### Crystals of three elements: band gaps from calculations

For 8 crystals of three elements we calculated the band gaps with HSE06 in VASP 6.6.1, and the table collects the results. Before any of this, the structures had already been relaxed with r2SCAN. Keep in mind that the mean atomic mass comes from the formula, not from the calculations.

| crystal | band gap (eV) | mean atomic mass (u) |
|---|---|---|
| KCuP (P6_3/mmc) | 0.0 | 45 |
| Al4P3N (Amm2) | 0.5 | 27 |
| Lu3ScSb4 (Pm-3m) | 0.0 | 132 |
| NaBiO3 (R-3) | 2.6 | 56 |
| Si3GeO8 (C2/m) | 6.1 | 24 |
| Mg4TeSe3 (P-43m) | 3.0 | 58 |
| ZnGeN2 (Pna2_1) | 3.3 | 42 |
| MgSiN2 (I-42d) | 4.8 | 20 |

The mean atomic mass and the band gap mostly pull in opposite directions here. Where the mean atomic mass is higher, the band gap is usually smaller. One pair that breaks the pattern is Mg4TeSe3 and KCuP. The mean atomic mass of Mg4TeSe3 is 58 u and that of KCuP is 45 u, yet the band gap of Mg4TeSe3, 3.0 eV, is larger than the 0.0 eV of KCuP.